Below are the band gap, electron affinity and ionisation energy of 12 films that contain rubidium. They were calculated, not measured. The method was r2SCAN, and the program was VASP 6.6.1. Structures were not relaxed in this step. They had been relaxed beforehand with PBEsol.

```
crystal            crystal structure                     film  band gap (eV)  electron affinity (eV)  ionisation energy (eV)
CsRbPt3S4(110)                  Fmm2                    5.5 Å          0.431                     3.0                    3.44
CsRbCl2(10-10)                 P-3m1                   16.0 Å          5.256                     1.3                    6.57
Rb2LiRhCl6(10-10)              P-3m1                   17.9 Å          2.074                     3.5                    5.56
RbKCl2(110)                        –   9 Å, Rb at the surface          5.162                     0.8                    5.91
Rb2CaH3Br(001)                     –  15 Å, Br at the surface          4.093                     2.1                    6.14
Rb2CdCl4(100)                 I4/mmm                    7.8 Å          3.835                     2.5                    6.32
Rb2CaH4(001)                       –   15 Å, H at the surface          3.691                     0.5                    4.23
RbFeS2(001)                     C2/c                    9.5 Å          0.186                     4.6                    4.78
RbAuS(100)                      Cmcm                   16.5 Å          2.268                     2.0                    4.30
RbTiPBr2(11-20)                P-6m2                    4.2 Å          0.736                     2.9                    3.63
Cs2RbKS6(010)                     Cm                   15.3 Å          1.740                     2.9                    4.63
Rb4PdPtC4(010)                  C2/m                   10.7 Å          1.185                     0.9                    2.13
```

Crystals with a larger band gap mostly have a higher ionisation energy as well. Compare Rb2CaH4(001) with RbFeS2(001). Rb2CaH4(001) has the larger band gap of the two, 3.691 eV against 0.186 eV. Its ionisation energy is still lower, 4.23 eV against 4.78 eV. This pair is an exception. The tendency also fails for RbKCl2(110) relative to Rb2CdCl4(100). Here RbKCl2(110) is the crystal with the larger band gap, 5.162 eV as opposed to 3.835 eV. Its ionisation energy, however, is lower than that of Rb2CdCl4(100), with 5.91 eV as opposed to 6.32 eV.